## Computed ionisation energy and surface energy for a set of films that contain tungsten

The table below lists the ionisation energy and surface energy of 16 films that contain tungsten, calculated with PBEsol in VASP 6.6.1.

| crystal | crystal structure | film | ionisation energy (eV) | surface energy (J/m²) |
|---|---|---|---|---|
| TiWO4(100) | Imm2 | 8.0 Å | 3.56 | 0.6 |
| HfWO4(100) | P4/nmm | 3.5 Å | 3.77 | 1.0 |
| Ta2WMoN4(010) | Cm | 6.1 Å | 3.95 | 1.4 |
| TaWN2(11-20) | P3m1 | 6.1 Å | 3.96 | 1.5 |
| WMoN2(11-20) | P3m1 | 5.8 Å | 4.18 | 1.6 |
| TiWSi2Ge2(110) | F222 | 4.1 Å | 4.35 | 1.4 |
| W2CO(11-20) | P3m1 | 7.3 Å | 4.61 | 1.0 |
| WSiC2(11-20) | P3m1 | 6.2 Å | 4.64 | 2.2 |
| WSbP(010) | Cmc2_1 | 6.0 Å | 4.80 | 1.2 |
| MnWO4(001) | P2/c | 7.5 Å | 5.26 | 1.2 |
| IrWO4(100) | P-42_1m | 9.2 Å | 5.37 | 1.3 |
| WSiO4(110) | I4_1md | 4.3 Å | 5.74 | 0.9 |
| NiWO4(001) | P2/c | 9.8 Å | 6.34 | 1.4 |
| WO3(11-20) | P6/mmm | 8.6 Å | 6.87 | 1.3 |
| ZnWO4(001) | P2/c | 7.4 Å | 7.60 | 1.2 |
| WTeO6(10-10) | R-3 | 4.4 Å | 8.74 | 0.7 |

The ionisation energy ranges from 3.56 eV for TiWO4(100) to 8.74 eV for WTeO6(10-10). The data do not indicate a systematic dependence of the ionisation energy on the surface energy. Crystals that contain nitrogen, 3 in number, show a mean ionisation energy of 4.03 eV, while the others show 5.51 eV.